Computed mean nearest-neighbour distance, density of states near the Fermi level and surface energy for films that contain tin

The mean nearest-neighbour distance, density of states near the Fermi level and surface energy reported here for 11 films that contain tin are calculated values. They were obtained with the unnamed plane-wave code, using PBEsol.

```
crystal           crystal structure    film  mean nearest-neighbour distance (Å)  DOS within 0.2 eV of the Fermi level (states/eV per atom)  surface energy (J/m²)
Si3GeSnC3(11-20)                R3m   5.0 Å                               1.9255                                                       0.28                    1.3
La2Ni2Sn(100)                P4/mbm   3.7 Å                               2.5015                                                       1.10                    1.2
Ni3Sn2Bi2(110)                 C2/m  11.6 Å                               2.5594                                                       0.48                    1.0
Rh2Sn(010)                     Pnma   6.3 Å                               2.6191                                                       1.05                    1.8
CuAu2Sn3(11-20)                R-3c   3.7 Å                               2.6224                                                       0.67                    0.6
Sn4S5(001)                     I4/m   8.3 Å                               2.6577                                                       0.46                    0.3
CuAu5Sn6(10-10)               P-3m1   7.5 Å                               2.7103                                                       0.56                    0.8
Y2Al3SiSn(010)                   Cm  10.3 Å                               2.7231                                                       0.48                    1.2
SnTeSe(11-20)                  P3m1   4.1 Å                               2.7426                                                       0.65                    0.4
PtSnTe4(100)                   C2/m  10.9 Å                               2.7453                                                       0.35                    0.1
AuSn2Sb2(100)                  Aea2  13.1 Å                               2.7534                                                       0.36                    0.3
```

With 1.8 J/m², Rh2Sn(010) has the highest surface energy of all crystals in the table, whereas the surface energy of PtSnTe4(100) is lowest, at 0.1 J/m². Where the surface energy is higher, the mean nearest-neighbour distance is mostly smaller. An exception to this trend is Y2Al3SiSn(010): its surface energy is higher than that of CuAu2Sn3(11-20) (1.2 J/m² vs 0.6 J/m²), yet its mean nearest-neighbour distance is larger (2.7231 Å vs 2.6224 Å).